We start with 8 films that contain selenium. Their ionisation energy, electron affinity and minimum direct gap were calculated with r2SCAN+D3(BJ) in VASP, and the table shows the results. Keep in mind that a different method, r2SCAN, was used to relax the crystal structures before these calculations were done.

```json
[
  {"crystal": "SnSeS(110)", "crystal structure": "Imma", "film": "10.6 Å", "ionisation energy (eV)": 6.048, "electron affinity (eV)": 5.20, "minimum direct gap (eV)": 0.85},
  {"crystal": "MgHgSe2(11-20)", "crystal structure": "R3m", "film": "10.7 Å", "ionisation energy (eV)": 5.927, "electron affinity (eV)": 4.44, "minimum direct gap (eV)": 1.48},
  {"crystal": "ZnHgSeS(11-20)", "crystal structure": "R3m", "film": "8.1 Å", "ionisation energy (eV)": 5.912, "electron affinity (eV)": 4.36, "minimum direct gap (eV)": 1.55},
  {"crystal": "Cd3Se2S(100)", "crystal structure": "I-4m2", "film": "8.6 Å", "ionisation energy (eV)": 6.041, "electron affinity (eV)": 4.21, "minimum direct gap (eV)": 1.83},
  {"crystal": "Mg3HgSe2S2(11-20)", "crystal structure": "P3m1", "film": "10.4 Å", "ionisation energy (eV)": 6.093, "electron affinity (eV)": 3.95, "minimum direct gap (eV)": 2.15},
  {"crystal": "BiSeI(010)", "crystal structure": "Pnma", "film": "8.5 Å", "ionisation energy (eV)": 6.126, "electron affinity (eV)": 3.92, "minimum direct gap (eV)": 2.24},
  {"crystal": "Zn3TeSeS(100)", "crystal structure": "Imm2", "film": "8.1 Å", "ionisation energy (eV)": 5.540, "electron affinity (eV)": 3.53, "minimum direct gap (eV)": 2.01},
  {"crystal": "Zn2TeSe(11-20)", "crystal structure": "P3m1", "film": "8.4 Å", "ionisation energy (eV)": 5.781, "electron affinity (eV)": 3.37, "minimum direct gap (eV)": 2.41}
]
```

- The electron affinity is largest for SnSeS(110) (5.20 eV) and smallest for Zn2TeSe(11-20) (3.37 eV).
- As a rule, though not without exceptions, the crystals whose electron affinity is larger have a smaller minimum direct gap.
- Not every pair follows this pattern. Compare Mg3HgSe2S2(11-20) and Zn3TeSeS(100): Mg3HgSe2S2(11-20) has the larger electron affinity, 3.95 eV to 3.53 eV, and still its minimum direct gap, 2.15 eV, is larger than the 2.01 eV of Zn3TeSeS(100).
- If we separate out the 3 crystals that contain zinc, their electron affinity averages 3.75 eV, against 4.34 eV for the others.